# Mean nearest-neighbour distance and density of crystals that contain aluminium

The table below lists mean nearest-neighbour distance and density for 8 crystals that contain aluminium. All values were calculated with optB86b-vdW in VASP.

| crystal | mean nearest-neighbour distance (Å) | density (g/cm³) |
|---|---|---|
| Al5RhW2 (P4/mmm) | 2.7003 | 8.42 |
| Al2RhRu (P4/mmm) | 2.5869 | 8.03 |
| Al2Ru (Fddd) | 2.5764 | 6.18 |
| NbAl6W (P4/mmm) | 2.7078 | 5.89 |
| Zn2AlAgSe2S2 (Fmm2) | 2.3618 | 4.58 |
| AlAgS2 (P3m1) | 2.4108 | 4.52 |
| Al2Co (P4/mmm) | 2.4355 | 4.24 |
| Al5Mo (P6_322) | 2.7476 | 4.16 |

In this set, the mean nearest-neighbour distance doesn't follow the density in any clear direction. Al5Mo comes out with the largest mean nearest-neighbour distance, 2.7476 Å. At the other end is Zn2AlAgSe2S2, with 2.3618 Å.